For 10 tin vacancies, the defect formation energy, maximum shift of a host atom and outward shift of the neighbours were calculated with SevenNet-l3i5 using SevenNet 0.13.0, and the results are given below.

| crystal | crystal structure | defect | defect formation energy (eV) | max. shift of a host atom (Å) | mean outward shift of neighbours (Å) |
|---|---|---|---|---|---|
| Mg2SnS3 | Immm | Sn vacancy, cell of 29 atoms | -0.12 | 0.270 | 0.032 |
| Ge2Sn3 | R-3m | Sn vacancy (next to 4 Sn), cell of 29 atoms | 0.72 | 0.478 | -0.458 |
| CuAg5Sn2 | Pmm2 | Sn vacancy (site 1 of 2), cell of 31 atoms | 1.01 | 0.203 | -0.067 |
| Cu6GeSn | Pmm2 | Sn vacancy, cell of 31 atoms | 1.42 | 0.165 | -0.106 |
| CdPt2Sn | P-6m2 | Sn vacancy, cell of 31 atoms | 2.63 | 0.123 | 0.107 |
| ZnSnP2 | P-4m2 | Sn vacancy, cell of 31 atoms | 3.34 | 0.239 | -0.239 |
| Ge2SnN4 | P2_1/m | Sn vacancy, cell of 27 atoms | 7.97 | 0.495 | 0.041 |
| MgCdSn2O6 | Cm | Sn vacancy (site 2 of 2), cell of 29 atoms | 10.11 | 0.423 | 0.279 |
| GeSn3O8 | Pmm2 | Sn vacancy (site 6 of 6), cell of 23 atoms | 11.39 | 0.467 | 0.078 |
| HfSn3O8 | C2/m | Sn vacancy (site 1 of 2), cell of 35 atoms | 11.43 | 0.251 | 0.137 |

The Sn vacancy in MgCdSn2O6 has the largest outward shift of the neighbours in the table, 0.279 Å, and the Sn vacancy in Ge2Sn3 has the smallest, -0.458 Å. Crystals with a larger outward shift of the neighbours mostly have a higher defect formation energy as well. An exception is the Sn vacancy in Mg2SnS3, whose outward shift of the neighbours of 0.032 Å is larger than that of the Sn vacancy in ZnSnP2 (-0.239 Å), while its defect formation energy, -0.12 eV, is lower than that of the Sn vacancy in ZnSnP2, 3.34 eV. Another exception is found for the Sn vacancy in CdPt2Sn. With 0.107 Å, its outward shift of the neighbours is larger than the 0.041 Å of the Sn vacancy in Ge2SnN4, but its defect formation energy (2.63 eV) is lower than that of the Sn vacancy in Ge2SnN4 (7.97 eV). Grouping the crystals shows that the 3 which contain oxygen reach a mean outward shift of the neighbours of 0.165 Å, against -0.099 Å for the others. The energies listed are for neutral defects, taking the pure elements as the source and sink of atoms.